Calculations with r2SCAN in the unnamed code gave the band gap, volume per atom, Young's modulus and longitudinal speed of sound of 16 crystals that contain oxygen shown in the table.

| crystal | structure | band gap (eV) | volume per atom (Å³) | Young's modulus (GPa) | longitudinal speed of sound (km/s) |
|---|---|---|---|---|---|
| HfTi2Pb3O9 | Cm | 2.6 | 13.3 | 114 | 4.252 |
| MgCdO2 | P3m1 | 1.3 | 14.0 | 84 | 5.505 |
| NbO2 | I4_1/amd | 0.0 | 11.8 | 260 | 7.566 |
| Y2O3 | P-4m2 | 2.1 | 15.6 | 127 | 6.154 |
| Lu2O3 | P-4m2 | 1.6 | 14.6 | 130 | 4.623 |
| Gd4BiSbO4 | Pmmn | 0.0 | 20.5 | 91 | 3.825 |
| BaSrTiSnO6 | I-4 | 3.5 | 13.0 | 255 | 7.029 |
| TiVO4 | Pmn2_1 | 0.0 | 11.0 | 119 | 5.908 |
| Sc2AlBiO6 | R3 | 2.9 | 11.9 | 186 | 6.747 |
| NbPO5 | P4/nmm | 3.7 | 12.1 | 154 | 6.935 |
| YNbO4 | P2/c | 3.9 | 12.2 | 184 | 6.779 |
| BaCaAlRuO6 | F-43m | 0.6 | 11.6 | 272 | 7.565 |
| SrBiSbO6 | P312 | 2.3 | 15.3 | 112 | 4.898 |
| AgNbO3 | Fd-3m | 1.3 | 14.1 | 157 | 6.044 |
| InAu7O4 | C2/m | 0.7 | 18.6 | 14 | 2.734 |
| Cs2CuAuO2 | C2/m | 1.3 | 28.2 | 17 | 2.289 |

Young's modulus ranges from 14 GPa for InAu7O4 to 272 GPa for BaCaAlRuO6. The data show a general tendency for Young's modulus to increase as longitudinal speed of sound increases. The tendency does not hold for MgCdO2 compared with HfTi2Pb3O9. Although MgCdO2 has the higher longitudinal speed of sound (5.505 km/s, against 4.252 km/s for HfTi2Pb3O9), its Young's modulus of 84 GPa is lower than the 114 GPa of HfTi2Pb3O9. Some of these crystals exist only on paper. Calculations of this kind cannot show which of them can be made.